The table gives formation energy, mean nearest-neighbour distance and density for 12 crystals of three elements, calculated with r2SCAN+D3(BJ) in the unnamed plane-wave code. Mean atomic mass is taken from the formula rather than calculated.

| crystal | formation energy (eV/atom) | mean nearest-neighbour distance (Å) | mean atomic mass (u) | density (g/cm³) |
|---|---|---|---|---|
| AsTeI (P3m1) | -0.2385 | 2.8773 | 109.81 | 5.72 |
| As3PTe6 (Cm) | 0.0575 | 2.7126 | 102.13 | 6.08 |
| Ti3VSi4 (Pmmm) | -0.5250 | 2.5574 | 38.36 | 4.66 |
| Al7As6P (R3) | -0.6215 | 2.4182 | 47.81 | 3.57 |
| Al4Se3S (P3m1) | -0.8676 | 2.4092 | 47.11 | 3.24 |
| YIn3O6 (R3) | -2.3595 | 2.1370 | 52.94 | 6.71 |
| LiSbO3 (R-3) | -1.8696 | 1.9871 | 35.34 | 5.30 |
| Al2PN (Amm2) | -0.4183 | 1.9619 | 24.74 | 2.47 |
| AlBiO3 (R3c) | -2.3195 | 1.9544 | 56.79 | 8.60 |
| TiGeO4 (Cmmm) | -2.5959 | 1.9020 | 30.75 | 5.20 |
| SiSn3O8 (C2/m) | -2.1021 | 1.8930 | 42.68 | 6.55 |
| AlGaO3 (Cmc2_1) | -2.6126 | 1.8271 | 28.94 | 4.90 |

Crystals with a higher formation energy mostly have a larger mean nearest-neighbour distance as well. Al2PN and Al4Se3S are an exception. The formation energy of Al2PN, -0.4183 eV/atom, exceeds that of Al4Se3S, -0.8676 eV/atom, yet the mean nearest-neighbour distance of Al2PN is smaller: 1.9619 Å against 2.4092 Å. At the top of the range in formation energy stands As3PTe6, with 0.0575 eV/atom. At the bottom stands AlGaO3, with -2.6126 eV/atom.